**Computed Young's modulus, bulk modulus and volume per atom of crystals of space group Cc**

This table lists the Young's modulus, bulk modulus and volume per atom of 7 crystals of space group Cc, as calculated with SevenNet-0+D3(BJ) in SevenNet. The mean atomic mass is not a calculated result but follows from the formula.

```
crystal,mean atomic mass (u),Young's modulus (GPa),bulk modulus (GPa),volume per atom (Å³)
Li2SiGeO5,21.62,96,70.6,12.0
TiSiN2O,23.99,101,86.0,14.2
SiSnN2O,38.16,107,66.6,15.1
ZrSiN2O,32.66,109,116.0,15.7
HfSiN2O,50.12,123,130.0,15.1
AlGaSbN3,43.41,154,127.1,12.9
ScAlGaN3,30.61,182,175.4,11.9
```

The table shows a tendency for a higher bulk modulus to go along with a higher Young's modulus. Against the tendency, Li2SiGeO5 has a higher bulk modulus than SiSnN2O (70.6 GPa against 66.6 GPa) and still a Young's modulus that is lower, 96 GPa against 107 GPa.